Table of substitution energy, change in volume per atom and distance to the site's neighbours: point defects in crystals that contain carbon

For 7 point defects in crystals that contain carbon we calculated the substitution energy, change in volume per atom and distance to the site's neighbours with PET-OMat-S+D3(BJ) in UPET. The values are set out in the following table.

```
crystal  crystal structure                                                              defect  substitution energy (eV)  change in volume (%)  mean distance to neighbours (Å)
C                  diamond                                          Cl-doped, cell of 54 atoms                     9.381                   2.4                             1.79
GeC7                 P-43m                                          Sn-doped, cell of 64 atoms                     4.963                   1.4                             1.94
SiC                 P6_3mc  In-doped, +1% biaxial strain in the (0001) plane, cell of 32 atoms                     4.158                   1.4                             2.11
Si5SnC6                 Cm                                           B-doped, cell of 24 atoms                     1.541                   1.8                             1.98
Si4SnC5                R3m                                          In-doped, cell of 40 atoms                     0.936                   0.0                             2.13
HfSiC2                P3m1                                          Al-doped, cell of 36 atoms                     0.669                   0.9                             2.08
SiCO4                 P2_1                                          Ga-doped, cell of 24 atoms                    −1.339                  15.8                             1.83
```

The data suggest that the distance to the site's neighbours is generally smaller for crystals with a larger change in volume per atom. In-doped SiC and Al-doped HfSiC2 are an exception: the change in volume per atom of In-doped SiC is larger (1.4 % against 0.9 %), but its distance to the site's neighbours of 2.11 Å is larger than that of Al-doped HfSiC2 (2.08 Å).

Only neutral defects are considered. Their energies assume exchange of atoms with the pure elements.